### Computed Young's modulus and transverse speed of sound of crystals that contain aluminium

The data set covers 13 crystals that contain aluminium. For each crystal it gives Young's modulus and transverse speed of sound, calculated with MACE-MPA-0 using MACE.

| crystal | structure | Young's modulus (GPa) | transverse speed of sound (km/s) |
|---|---|---|---|
| TaNbAl6 | C2/m | 281 | 4.4 |
| VMn2Al | P4_2/mmc | 264 | 4.1 |
| NbAl2SbO8 | Cm | 190 | 4.0 |
| YAlO3 | R-3 | 184 | 3.8 |
| La2AlRuO6 | Fm-3m | 164 | 2.9 |
| BaSrAl7Ga | Cm | 74 | 2.9 |
| AlGa2Sb2As | Imm2 | 69 | 2.4 |
| AlPd | CsCl type | 113 | 2.3 |
| Al4CuAu | Cccm | 84 | 2.2 |
| Al2GaSb3As4P2 | Cm | 55 | 2.1 |
| AlGa2In3Sb6 | P31m | 55 | 2.0 |
| AlIn2Sb3 | I-4m2 | 50 | 1.9 |
| AlGaIn2Se6 | P-6m2 | 38 | 1.6 |

Where the transverse speed of sound is higher, the Young's modulus is usually higher too. BaSrAl7Ga and AlPd run against this tendency. The transverse speed of sound of BaSrAl7Ga is higher, at 2.9 km/s against 2.3 km/s. Yet its Young's modulus is lower, at 74 GPa against 113 GPa. AlGa2Sb2As and Al4CuAu likewise break the pattern. The transverse speed of sound is higher for AlGa2Sb2As (2.4 km/s) than for Al4CuAu (2.2 km/s). The Young's modulus of AlGa2Sb2As (69 GPa) is still lower than that of Al4CuAu (84 GPa). For the 5 crystals that contain gallium, the Young's modulus averages 58 GPa. For all others it averages 166 GPa.